## Calculated values of density, volume per atom and minimum direct gap across crystals that contain hafnium

Using vdW-DF3-opt2 as implemented in Quantum ESPRESSO 7.5, we computed the density, volume per atom and minimum direct gap of 8 crystals that contain hafnium. The table below summarizes these values. No calculation is needed for the mean atomic mass, which follows from the formula of each crystal.

\begin{tabular}{lrrrrr}
\hline
crystal & structure & density (g/cm³) & volume per atom (Å³) & minimum direct gap (eV) & mean atomic mass (u) \\
\hline
HfO2 & Pca2\_1 & 10.48 & 11.1 & 4.60 & 70.16 \\
HfO2 & P2\_1/c & 10.12 & 11.5 & 4.11 & 70.16 \\
ZrHfO4 & P-4m2 & 8.26 & 11.2 & 4.33 & 55.62 \\
HfSe2 & P2\_1/c & 8.17 & 22.8 & 0.94 & 112.14 \\
HfSiC2 & Pmc2\_1 & 7.52 & 12.7 & 0.44 & 57.65 \\
Ba3Zr2HfO9 & P-3m1 & 6.87 & 14.8 & 3.52 & 61.13 \\
HfBeAg2S4 & I-42m & 5.29 & 20.9 & 1.86 & 66.44 \\
Li2HfF6 & P-31m & 5.15 & 11.0 & 7.72 & 34.04 \\
\hline
\end{tabular}

The values of the minimum direct gap span from 0.44 eV, found for HfSiC2, to 7.72 eV, found for Li2HfF6. The minimum direct gap and the volume per atom largely run against each other, so a larger minimum direct gap mostly comes with a smaller volume per atom. An exception is HfBeAg2S4: its minimum direct gap is larger than that of HfSiC2 (1.86 eV against 0.44 eV), yet its volume per atom is larger (20.9 Å³ against 12.7 Å³).